Calculated elastic constant C33 and elastic constant C13 for crystals that contain selenium

For 18 crystals that contain selenium, the elastic constant C33 and elastic constant C13 were calculated with rVV10 using VASP 6.6.1, and the results are collected in the table.

| crystal | C33 (GPa) | C13 (GPa) |
|---|---|---|
| GeSnSe2 (P4/mmm) | 132.0 | 12.2 |
| W3MoSe8 (P-6m2) | 57.5 | 15.5 |
| WMoSe2S2 (P-6m2) | 57.2 | 13.8 |
| MoTeSe (P6_3mc) | 56.7 | 15.2 |
| MoSe2 (P6_3/mmc) | 56.0 | 14.7 |
| MgGa2Se4 (R-3m) | 55.2 | 15.0 |
| WTeSe (P6_3mc) | 54.6 | 14.3 |
| Ga2Te2Se (R-3m) | 51.6 | 29.5 |
| PtSe2 (CdI2 type) | 42.5 | 34.3 |
| Ge4SeS3 (R3m) | 39.6 | 28.7 |
| Ga4TeSeS2 (P3m1) | 38.2 | 13.6 |
| MgSc2Se4 (R-3m) | 38.0 | 26.0 |
| Hf3Te5Se (R3) | 38.0 | 12.3 |
| Ge4Se3S (R3m) | 37.8 | 26.0 |
| ScSiSe3 (P-31m) | 37.8 | 12.2 |
| ZrTeSe (P6_3mc) | 36.3 | 14.0 |
| MgAsSe3 (R-3) | 33.9 | 11.8 |
| SnSe2 (CdI2 type) | 32.4 | 21.8 |

No clear connection between the elastic constant C33 and the elastic constant C13 was found in this set.